# Crystals of space group F-43m that contain oxygen: Poisson's ratio and band gap

So what we're looking at is Poisson's ratio and band gap for 12 crystals of space group F-43m that contain oxygen, all calculated with r2SCAN in the unnamed plane-wave code.

```
crystal     Poisson's ratio  band gap (eV)
Mg4HfSiO8            0.2989          5.184
Mg4TiSiO8            0.2603          5.159
SiGeO4               0.3584          5.123
CsLiWO4              0.3292          5.054
CsLiMoO4             0.3333          4.911
Mg4SiGeO8            0.2361          4.819
BaTaAlPbO6           0.2643          3.876
CsLiCrO4             0.3334          3.240
BaSrZrTiO6           0.2503          2.859
MgZnIn4O8            0.3142          2.231
MgIn4CdO8            0.3345          2.040
BaCaAlRuO6           0.2524          0.572
```

For Poisson's ratio, the two ends are SiGeO4 at 0.3584 and Mg4SiGeO8 at 0.2361. Knowing the Poisson's ratio of a crystal in this table doesn't really tell you much about its band gap.